Listed below are shear modulus and maximum zone-centre phonon frequency without LO shift of 13 crystals of space group F-43m. Every value was calculated with MACE-MPA-0 using MACE 0.3.16.

```
crystal	shear modulus (GPa)	max. phonon at Γ, no LO shift (cm⁻¹)
BaSnSO6	87	627.04
SrNbCrPbO6	81	786.56
MnCoCuPb	24	166.54
RbIO4	4	807.33
TiTaIr4	94	292.71
TiCO4	26	1014.94
SiCO4	71	1298.60
BaSrTiNbO6	89	666.70
AlNiWMo	39	238.33
Mg4SiSnO8	81	754.98
InCuIr4O8	12	404.12
AlMo4Se8	36	315.77
InMo4S8	44	413.18
```

No clear link between the maximum zone-centre phonon frequency without LO shift and the shear modulus can be seen here. With 94 GPa, TiTaIr4 has the highest shear modulus in the table, while RbIO4 has the lowest, 4 GPa.